The table lists 16 point defects in crystals that contain oxygen. For each, it gives the change in volume per atom and maximum gap near the Fermi level. The values were calculated with PBE in VASP 6.6.1.

| crystal | crystal structure | defect | change in volume (%) | max. gap near the Fermi level (eV) |
|---|---|---|---|---|
| ZrSiO4 | I4_1/a | Ta-doped, cell of 24 atoms | −1.28 | 3.40 |
| ZnSnO3 | C2/m | 16.7% Ga | −1.21 | 1.57 |
| Li4TiO4 | Cmcm | V-doped, cell of 36 atoms | −0.48 | 3.28 |
| MgZn5O6 | R3 | Al-doped, cell of 24 atoms | −0.19 | 1.02 |
| Mg2Sn3O8 | P6_3mc | Zn-doped, cell of 26 atoms | 0.10 | 1.80 |
| BaSr2P2O8 | R-3m | Pb-doped, cell of 26 atoms | 0.95 | 4.04 |
| Zr3Hf2O10 | I4/mmm | 5% N | 0.99 | 2.89 |
| LiTaO3 | R3c | Hf-doped, cell of 40 atoms | 1.04 | 3.62 |
| NaCuO2 | C2/m | 16.7% F | 1.06 | 1.72 |
| Mg2ZnO3 | Immm | Ga-doped, cell of 30 atoms | 1.75 | 2.34 |
| Zr2SiGeO8 | I-4 | Y-doped, cell of 24 atoms | 2.75 | 3.85 |
| ScAlMgO4 | R3m | Sn-doped, +0.5% biaxial strain in the (0001) plane, cell of 28 atoms | 3.08 | 2.53 |
| BaZr2PbO6 | Pmm2 | 8.33% Cl | 4.81 | 3.04 |
| La2AlGaO6 | R-3 | Pb-doped, cell of 40 atoms | 4.83 | 2.08 |
| Li2Al3AgO6 | C2/m | Si-doped, cell of 36 atoms | 7.65 | 1.88 |
| ZrTiPb2O6 | Pmm2 | 8.33% P | 8.70 | 0.94 |

Of all the crystals, ZrTiPb2O6 with 8.33% P reached the largest change in volume per atom: 8.70 %. Ta-doped ZrSiO4 had the smallest change in volume per atom: −1.28 %. We looked for a link between maximum gap near the Fermi level and change in volume per atom. The table showed none that was clear.